The 16 crystals of space group P-43m in the table below are compared by their shear modulus, elastic constant C11 and Debye temperature. Every entry is a calculated value, obtained with LDA as implemented in CP2K 2026.2.

```
crystal,shear modulus (GPa),C11 (GPa),elastic Debye temperature (K)
Cd3HgTe4,15.10,58,158.4
Si5Ge3,63.36,152,501.8
Sn5C3,52.58,152,343.6
Al4SbAs3,39.58,105,363.1
AlIn3N4,68.05,210,451.8
Ga4SbAs3,40.20,105,311.4
In4SbAs3,25.87,78,229.3
Ge5C3,113.72,262,596.3
SiC7,365.92,766,1773.1
SiGe7,57.19,133,390.0
GaAl3As4,43.51,114,378.5
GaIn3As4,30.12,89,258.2
Si7Sn,57.84,147,514.8
GaB3P4,117.83,271,799.4
Cd3HgS4,17.75,78,205.1
Si7C,77.92,193,703.2
```

As a rule, though not without exceptions, the shear modulus rises with the Debye temperature. The tendency does not hold everywhere. For Si7Sn, the Debye temperature is 514.8 K, above the 451.8 K of AlIn3N4, but the shear modulus of Si7Sn, 57.84 GPa, is lower than that of AlIn3N4, 68.05 GPa. In the series Al4SbAs3 363.1 K, Ga4SbAs3 311.4 K, In4SbAs3 229.3 K, only one element changes, moving down a group of the periodic table, and the Debye temperature falls at every step. Among these crystals, SiC7 has the highest Debye temperature, at 1773.1 K, and Cd3HgTe4 the lowest, at 158.4 K. A mean Debye temperature of 854.0 K is found for the 4 entries that contain carbon, compared with 380.1 K for the rest.